## Table of band gap and mean nearest-neighbour distance for sheets that contain sulfur

Using GPAW, I obtained the band gap and mean nearest-neighbour distance of 12 sheets that contain sulfur at the PBEsol level. These calculated values are listed in the table.

| crystal | band gap (eV) | mean nearest-neighbour distance (Å) |
|---|---|---|
| PdPtTeSeS2 | 1.166 | 2.3207 |
| Hf4Te4SeS3 | 0.000 | 2.6483 |
| VS2 | 0.000 | 2.3392 |
| NbW2MoSe2S6 | 0.000 | 2.4222 |
| Zr3HfS12 | 0.957 | 2.3360 |
| Mo2TeSeS2 | 1.401 | 2.4598 |
| Ge8Te5SeS2 | 0.610 | 2.5641 |
| Cd2SeS | 0.184 | 2.6627 |
| ReW2SeS5 | 0.000 | 2.4033 |
| VMoS4 | 0.000 | 2.3481 |
| HfRe2Se3S3 | 0.566 | 2.4351 |
| Nb4Te5SeS2 | 0.000 | 2.5795 |

The calculated mean nearest-neighbour distance is smallest for PdPtTeSeS2, with 2.3207 Å, and largest for Cd2SeS, with 2.6627 Å. The band gap and the mean nearest-neighbour distance show no consistent relation across these crystals.